### Computed density of states near the Fermi level and surface energy for films with (010) faces that contain tungsten

The table lists density of states near the Fermi level and surface energy for 9 films with (010) faces that contain tungsten. All values were calculated with r2SCAN in the unnamed plane-wave code.

\begin{tabular}{lrrrr}
\hline
crystal & crystal structure & film & DOS within 0.2 eV of the Fermi level (states/eV per atom) & surface energy (J/m²) \\
\hline
WMoSi3Ge(010) & Amm2 & 9.1 Å & 0.413 & 2.2 \\
Ta3WMo2(010) & Amm2 & 9.6 Å & 0.948 & 3.5 \\
WSiGe(010) & Pmmn & 16.1 Å & 0.393 & 2.1 \\
TaW(010) & Cmmm & 13.9 Å & 0.824 & 2.9 \\
TiW2(010) & Cmmm & 20.2 Å & 0.929 & 2.9 \\
W2C(010) & Pbcn & 6.0 Å & 0.618 & 3.3 \\
TiW7(010) & Cmmm & 8.9 Å & 0.845 & 3.4 \\
AlWO4(010) & P2\_1/c & 4.5 Å & 0.176 & 1.1 \\
TiWO4(010) & Cmmm & 10.3 Å & 0.667 & 1.0 \\
\hline
\end{tabular}

Crystals with a higher density of states near the Fermi level mostly have a higher surface energy too. An exception is TiWO4(010). It has a higher density of states near the Fermi level than WMoSi3Ge(010) (0.667 states/eV per atom and 0.413 states/eV per atom), yet a lower surface energy (1.0 J/m² and 2.2 J/m²). The surface energy ranges from 1.0 J/m² for TiWO4(010) to 3.5 J/m² for Ta3WMo2(010).